Listed here are 12 crystals of two elements together with their mean nearest-neighbour distance, elastic constant C44 and elastic constant C13, which were obtained from PBE+D3(BJ) calculations in VASP.

```json
[
  {"crystal": "NbS2", "structure": "P6_3/mmc", "mean nearest-neighbour distance (Å)": 2.47, "C44 (GPa)": 5.16, "C13 (GPa)": 12.1},
  {"crystal": "In2Se3", "structure": "R-3m", "mean nearest-neighbour distance (Å)": 2.72, "C44 (GPa)": 15.65, "C13 (GPa)": 22.4},
  {"crystal": "BiF5", "structure": "I4/m", "mean nearest-neighbour distance (Å)": 2.03, "C44 (GPa)": 9.97, "C13 (GPa)": 3.9},
  {"crystal": "In2S3", "structure": "P-3m1", "mean nearest-neighbour distance (Å)": 2.58, "C44 (GPa)": 10.40, "C13 (GPa)": 16.5},
  {"crystal": "Al2S3", "structure": "P-3m1", "mean nearest-neighbour distance (Å)": 2.36, "C44 (GPa)": 9.14, "C13 (GPa)": 10.1},
  {"crystal": "VS2", "structure": "CdI2 type", "mean nearest-neighbour distance (Å)": 2.33, "C44 (GPa)": 26.84, "C13 (GPa)": 18.2},
  {"crystal": "Ga2S3", "structure": "P-3m1", "mean nearest-neighbour distance (Å)": 2.40, "C44 (GPa)": 8.63, "C13 (GPa)": 12.9},
  {"crystal": "BiI3", "structure": "P-31m", "mean nearest-neighbour distance (Å)": 3.09, "C44 (GPa)": 4.41, "C13 (GPa)": 4.8},
  {"crystal": "InN", "structure": "wurtzite", "mean nearest-neighbour distance (Å)": 2.17, "C44 (GPa)": 45.94, "C13 (GPa)": 82.1},
  {"crystal": "SiS2", "structure": "I-42d", "mean nearest-neighbour distance (Å)": 2.14, "C44 (GPa)": 40.27, "C13 (GPa)": 31.9},
  {"crystal": "VCl2", "structure": "CdI2 type", "mean nearest-neighbour distance (Å)": 2.47, "C44 (GPa)": 7.95, "C13 (GPa)": 12.5},
  {"crystal": "InTe", "structure": "R3m", "mean nearest-neighbour distance (Å)": 2.83, "C44 (GPa)": 11.11, "C13 (GPa)": 12.7}
]
```

Crystals with a higher elastic constant C13 tend to have a higher elastic constant C44 as well. One deviation concerns NbS2 and BiF5, where the elastic constant C13 is higher for NbS2 (12.1 GPa, compared with 3.9 GPa for BiF5) but the elastic constant C44 of NbS2 (5.16 GPa) is lower than that of BiF5 (9.97 GPa). Along the series Al2S3 9.14 GPa, Ga2S3 8.63 GPa, In2S3 10.40 GPa, where one element moves down its group, the elastic constant C44 does not change in one direction throughout. At the upper end of the range of elastic constant C44 lies InN with 45.94 GPa, and at the lower end BiI3 with 4.41 GPa.